# Density of states near the Fermi level, work function and mean nearest-neighbour distance across a set of films with (110) faces

The table below collects the density of states near the Fermi level, work function and mean nearest-neighbour distance of 17 films with (110) faces, all of them calculated with PBEsol in the unnamed plane-wave code.

| crystal | crystal structure | film | DOS within 0.2 eV of the Fermi level (states/eV per atom) | work function (eV) | mean nearest-neighbour distance (Å) |
|---|---|---|---|---|---|
| IrO2(110) | rutile | 6.3 Å | 0.6 | 5.97 | 1.95 |
| Ag4TeSe5(110) | I4/m | 6.2 Å | 0.6 | 5.18 | 2.64 |
| PdAsSe(110) | P2_13 | 8.6 Å | 0.4 | 5.08 | 2.42 |
| RuO2(110) | Pa-3 | 5.1 Å | 0.6 | 4.85 | 1.88 |
| MnCoRhSi(110) | – | 8 Å, Rh at the surface | 0.5 | 4.81 | 2.39 |
| Ta10CoRuMo8(110) | – | 9 Å, Ru at the surface | 0.8 | 4.75 | 2.66 |
| TiAlRu2(110) | Heusler | 4.3 Å | 1.1 | 4.70 | 2.47 |
| TiTa4Mo5(110) | P4/mmm | 9.0 Å | 0.9 | 4.69 | 2.69 |
| TiFe(110) | – | 8 Å, Fe at the surface | 0.9 | 4.60 | 2.46 |
| MgNi2Sn(110) | Heusler | 6.5 Å | 0.6 | 4.32 | 2.55 |
| TiAl2Ag(110) | P4/mmm | 6.1 Å | 0.9 | 4.28 | 2.76 |
| Ti2ZnSn(110) | Pmmm | 9.5 Å | 1.1 | 4.28 | 2.77 |
| NbC(110) | rock salt | 7.9 Å | 0.5 | 3.85 | 2.14 |
| MgSc(110) | CsCl type | 10.1 Å | 1.5 | 3.77 | 3.07 |
| Ti3Sn(110) | Fm-3m | 9.2 Å | 1.2 | 3.71 | 2.74 |
| Th(110) | fcc | 10.5 Å | 1.8 | 3.18 | 3.41 |
| Ra(110) | – | 11 Å, Ra at the surface | 1.0 | 2.38 | 4.35 |

The mean nearest-neighbour distance broadly moves against the work function, so that crystals whose work function is larger tend to have a mean nearest-neighbour distance that is smaller. Compare Ta10CoRuMo8(110) and NbC(110). Although the work function of Ta10CoRuMo8(110) is larger (4.75 eV against 3.85 eV), its mean nearest-neighbour distance (2.66 Å) is larger than the 2.14 Å of NbC(110). The work functions range from 2.38 eV for Ra(110) up to 5.97 eV for IrO2(110).